**Minimum direct gap and ionisation energy of films with (11-20) faces that contain chlorine**

Calculations with PBE in Quantum ESPRESSO give the minimum direct gap and ionisation energy of the 12 films with (11-20) faces that contain chlorine shown in the table.

\begin{tabular}{lrrrr}
\hline
crystal & crystal structure & film & minimum direct gap (eV) & ionisation energy (eV) \\
\hline
LaCuNCl(11-20) & R3m & 8.0 Å & 1.858 & 3.5 \\
GaCuPCl(11-20) & R3m & 7.7 Å & 1.907 & 5.4 \\
LiYNCl(11-20) & R3m & 3.5 Å & 1.917 & 3.7 \\
CaCdAsCl(11-20) & P-6m2 & 4.7 Å & 2.000 & 4.7 \\
Mg2PCl(11-20) & P3m1 & 4.0 Å & 2.204 & 5.1 \\
ScH2Cl(11-20) & P6/mmm & 3.6 Å & 2.465 & 6.5 \\
CsGeCl3(11-20) & R3m & 3.9 Å & 3.524 & 5.9 \\
K4NaCl5(11-20) & R-3m & 6.6 Å & 4.070 & 5.7 \\
Li4BrCl3(11-20) & R-3m & 5.6 Å & 4.234 & 6.1 \\
Na3BrCl2(11-20) & P-6m2 & 8.0 Å & 4.241 & 6.6 \\
Sr2ClF3(11-20) & R3m & 6.3 Å & 4.722 & 6.1 \\
LiCl(11-20) & wurtzite & 7.9 Å & 5.861 & 7.6 \\
\hline
\end{tabular}

A larger minimum direct gap tends to go with a higher ionisation energy. CaCdAsCl(11-20) departs from this: its minimum direct gap is larger than that of GaCuPCl(11-20) (2.000 eV against 1.907 eV), yet its ionisation energy is lower (4.7 eV against 5.4 eV). The minimum direct gap ranges from 1.858 eV for LaCuNCl(11-20) to 5.861 eV for LiCl(11-20). The minimum direct gap of GaCuPCl(11-20) (1.907 eV) is close to that of LiYNCl(11-20) (1.917 eV), while the ionisation energy is 5.4 eV and 3.7 eV respectively.